The table below lists lattice parameter c and density for 16 crystals of the NiAs type, all calculated with PBE in the unnamed plane-wave code.

```
crystal  c (Å)  density (g/cm³)
RhBi     5.717             12.0
TaSb     5.965             10.9
CuBi     5.185             10.3
CoTe     5.299              8.8
HfSi     6.657              8.5
NiSb     5.161              8.5
NbC      5.346              7.7
NiSe     5.220              7.4
NiO      5.054              6.7
FeS      5.095              6.0
TiAs     6.123              5.7
NiS      5.190              5.6
MnO      5.299              5.4
ZnS      5.914              4.8
TiS      6.465              4.5
AlN      4.883              3.9
```

Of all entries, RhBi has the highest density, at 12.0 g/cm³, and AlN the lowest, at 3.9 g/cm³. Knowing the lattice parameter c of a crystal here tells you little about its density.